Films that contain tellurium: calculated band gap and electron affinity

This table gathers calculated values of band gap and electron affinity for 7 films that contain tellurium. The calculations used PBEsol and were run in SIESTA 5.4.2. All structures had been relaxed with LDA before these calculations.

```
crystal          crystal structure   film  band gap (eV)  electron affinity (eV)
Sc2GeTe3Se(010)               Imm2  5.7 Å            0.3                   4.115
Ge5Te4S(010)                    Cm  6.1 Å            0.4                   4.270
GaAuTe2(11-20)                P3m1  8.8 Å            0.9                   4.060
CdPbTe2(11-20)                R-3m  4.4 Å            1.0                   3.798
CdHgTeSe(11-20)               P3m1  8.8 Å            1.3                   4.031
Zn5TeSe4(11-20)                R3m  8.0 Å            2.2                   3.439
CdTe(110)              zinc blende  4.5 Å            2.3                   3.023
```

As a general tendency, the electron affinity is smaller in crystals whose band gap is larger. Compare Ge5Te4S(010) and Sc2GeTe3Se(010): the band gap is larger for Ge5Te4S(010) (0.4 eV against 0.3 eV), while the electron affinity of Ge5Te4S(010) is larger (4.270 eV against 4.115 eV). Among these crystals, CdTe(110) has the largest band gap (2.3 eV) and Sc2GeTe3Se(010) the smallest (0.3 eV).